Mean nearest-neighbour distance, shear modulus and Debye temperature, calculated with MACE-MPA-0 in MACE 0.3.16, for 11 crystals that contain arsenic. Values are below.

| crystal | mean nearest-neighbour distance (Å) | shear modulus (GPa) | elastic Debye temperature (K) |
|---|---|---|---|
| B2AsP (P-4m2) | 2.004 | 89.5 | 658.5 |
| Ga5SbAs2N2 (P1) | 2.170 | 28.9 | 281.8 |
| Al3Ga3As2P4 (Cm) | 2.400 | 40.0 | 397.9 |
| Ga5As4P (R3m) | 2.452 | 36.5 | 317.9 |
| Al2Ga2InAs4P (Cm) | 2.461 | 32.4 | 312.1 |
| GaTlAsP (Pmm2) | 2.490 | 20.8 | 208.6 |
| Ga3In3As4P2 (C222) | 2.509 | 27.3 | 265.3 |
| Ga2In2SbAs2P (Pm) | 2.537 | 24.5 | 242.0 |
| SrZn2SbAs (P3m1) | 2.749 | 18.4 | 209.0 |
| CaCdAsI (Pmm2) | 2.770 | 4.7 | 110.5 |
| BiSb6As (R3m) | 2.866 | 12.5 | 145.0 |

Largest value of Debye temperature is for B2AsP (658.5 K). Smallest is for CaCdAsI (110.5 K). Crystals with a higher shear modulus mostly have a higher Debye temperature too. Not without exceptions. Compare GaTlAsP and SrZn2SbAs. GaTlAsP has the higher shear modulus, 20.8 GPa against 18.4 GPa. But its Debye temperature is lower, 208.6 K against 209.0 K. 7 crystals contain phosphorus. Their mean Debye temperature is 343.2 K. The others average 186.6 K.